Using r2SCAN in VASP 6.6.1, we calculated the densities of states near the Fermi level of 14 crystals that contain tellurium, which the table below summarizes. The crystal structures had been relaxed with PBE before these calculations. No calculation enters the mean atomic mass, which is fixed by the chemical formula.

```
crystal	DOS within 0.2 eV of the Fermi level (states/eV per atom)	mean atomic mass (u)
Hg3PbTe2Se2 (R3m)	0.342	153
Pt2IrTe6 (C2/m)	0.207	150
HfWTe8 (P422)	0.289	138
BiSbTe2Se (Imm2)	0.610	133
ZrWTe8 (P422)	0.288	130
Sn3Te2 (P2_1/m)	0.297	122
YSbTe4 (P-6m2)	0.510	120
CdSnTeSe (P4/mmm)	0.184	109
Cd2TeSe (P-6m2)	0.087	108
Mn3CdTe4 (P-3m1)	0.390	98
Cr2Te3 (R-3)	0.234	97
LiGaTeS (P3m1)	0.208	59
Ti4TeS3 (P-6m2)	0.597	52
LuTiTeO6 (P312)	0.487	50
```

BiSbTe2Se has the highest density of states near the Fermi level in the table, and Cd2TeSe has the lowest density of states near the Fermi level. No systematic trend connects the density of states near the Fermi level with the mean atomic mass in the table. Separating the 3 crystals that contain cadmium from the rest gives a mean density of states near the Fermi level of 0.220 states/eV per atom for this group and 0.370 states/eV per atom for the remainder.